Table of minimum direct gaps for crystals that contain lanthanum

This table holds calculated minimum direct gaps for 14 crystals that contain lanthanum. The method is MS2, the program GPAW 26.7.0. All structures had first been relaxed, using PBEsol. The mean atomic mass is not a calculated result but follows from the formula.

| crystal | minimum direct gap (eV) | mean atomic mass (u) |
|---|---|---|
| KLaTi2O6 (Fm-3m) | 2.2 | 37 |
| KLaTi2O6 (P4/mmm) | 2.5 | 37 |
| LaYAl2O6 (R32) | 5.0 | 38 |
| LaAlO3 (P3m1) | 3.0 | 43 |
| LaScO3 (P3m1) | 4.2 | 46 |
| LaLuAl2O6 (R32) | 5.3 | 46 |
| LaFeO3 (R-3c) | 1.4 | 49 |
| LaNbO4 (P-4m2) | 2.3 | 49 |
| LaYO3 (P3m1) | 4.7 | 55 |
| LaLuMgO4 (I4mm) | 3.2 | 57 |
| LaSc2S4I (P4/mmm) | 1.0 | 60 |
| LaTaO4 (I-4m2) | 3.2 | 64 |
| LaLuO3 (P3m1) | 4.6 | 72 |
| NaLaSe2 (R-3m) | 2.9 | 80 |

At 5.3 eV, the minimum direct gap of LaLuAl2O6 is the largest in the table. At 1.0 eV, that of LaSc2S4I is the smallest. In this table, mean atomic mass and minimum direct gap show no clear relation. The 3 crystals that contain aluminium have a mean minimum direct gap of 4.4 eV, the others one of 2.9 eV.